# Magnesium-doped crystals: change in volume per atom and distance to the site's neighbours

We calculate the change in volume per atom and distance to the site's neighbours of 7 magnesium-doped crystals with PBEsol, using the unnamed code, and collect the results below.

```
crystal      crystal structure                      defect  change in volume (%)  mean distance to neighbours (Å)
Cd2TeSe                   P3m1  Mg-doped, cell of 32 atoms                 -0.26                           2.7043
Ga2Ag2TeSe3               Fmm2  Mg-doped, cell of 32 atoms                  0.46                           2.6124
GaN                zinc blende  Mg-doped, cell of 32 atoms                  0.76                           2.0406
Si                        Cmcm  Mg-doped, cell of 60 atoms                  0.89                           2.5295
Al2NiO4                 spinel  Mg-doped, cell of 28 atoms                  0.89                           2.0417
PbTiO3                    P4mm  Mg-doped, cell of 40 atoms                  2.73                           2.0333
Si3N4                     P31c  Mg-doped, cell of 28 atoms                  3.14                           1.9700
```

A larger change in volume per atom usually goes with a smaller distance to the site's neighbours in this set. One exception is Mg-doped Si compared with Mg-doped GaN. Its change in volume per atom is larger (0.89 % against 0.76 %), while its distance to the site's neighbours is larger (2.5295 Å against 2.0406 Å). Mg-doped Si3N4 has the largest change in volume per atom in the table, at 3.14 %, and Mg-doped Cd2TeSe the smallest, at -0.26 %.